Here we give the Fermi velocity, density of states at the Fermi level and density for 6 crystals that contain silver. These are calculated values, obtained with r2SCAN in the unnamed plane-wave code. The mean atomic mass depends only on the formula, so it is not a result of the calculations.

```
crystal	mean Fermi velocity (×10⁵ m/s)	DOS at the Fermi level (states/eV per atom)	mean atomic mass (u)	density (g/cm³)
Ti3Ag (Cu3Au type)	1.422	2.1	63	6.2
Ti2CuAg (P4mm)	3.834	0.6	67	7.2
AgHgPd2 (C2/m)	6.282	0.4	130	12.9
MnInAgPd (F-43m)	9.309	0.3	96	9.4
Al2CuAg (P2/m)	9.301	0.3	56	6.3
Ag2Cl (CdI2 type)	8.926	0.2	84	7.2
```

Ag2Cl and Ti3Ag mark the lower and upper limits of the density of states at the Fermi level, with 0.2 states/eV per atom and 2.1 states/eV per atom respectively. Crystals with a higher density of states at the Fermi level tend to have a lower Fermi velocity, though not without exceptions. Compare MnInAgPd and Ag2Cl. The density of states at the Fermi level of MnInAgPd (0.3 states/eV per atom) is higher than that of Ag2Cl (0.2 states/eV per atom), but the Fermi velocity of MnInAgPd (9.309 ×10⁵ m/s) is higher than that of Ag2Cl (8.926 ×10⁵ m/s).